### Volume per atom and density across crystals of space group Pm-3m that contain oxygen, as calculated

VASP calculations at the PBEsol level supplied the volume per atom and density of the 10 crystals of space group Pm-3m that contain oxygen collected here. The mean atomic mass column is read off the formula, not computed in the runs.

| crystal | volume per atom (Å³) | density (g/cm³) | mean atomic mass (u) |
|---|---|---|---|
| Zn3SnO | 15.53 | 7.1 | 66.17 |
| Mg3PbO | 16.72 | 5.9 | 59.22 |
| Ca3PbO | 22.18 | 5.1 | 68.69 |
| TiO | 10.95 | 4.8 | 31.93 |
| Mg3SnO | 16.35 | 4.2 | 41.52 |
| Ca3SnO | 21.84 | 3.9 | 50.99 |
| O | 7.54 | 3.5 | 16.00 |
| Li3BrO | 12.18 | 3.2 | 23.34 |
| Mg3SiO | 14.65 | 2.7 | 23.40 |
| Li3ClO | 11.31 | 2.1 | 14.45 |

Li3ClO has the lowest density in the set, 2.1 g/cm³, while that of Zn3SnO is the highest, at 7.1 g/cm³. In most rows, mean atomic mass and density move together: a higher mean atomic mass usually comes with a higher density. One pair that goes against it is Ca3SnO and TiO. Although Ca3SnO has the higher mean atomic mass, 50.99 u compared with 31.93 u, its density of 3.9 g/cm³ is lower than the 4.8 g/cm³ of TiO. Although its atoms are heavier, Ca3SnO is less dense than TiO. Its volume per atom of 21.84 Å³, against 10.95 Å³ for TiO, accounts for this fully, since density is mean atomic mass over volume per atom.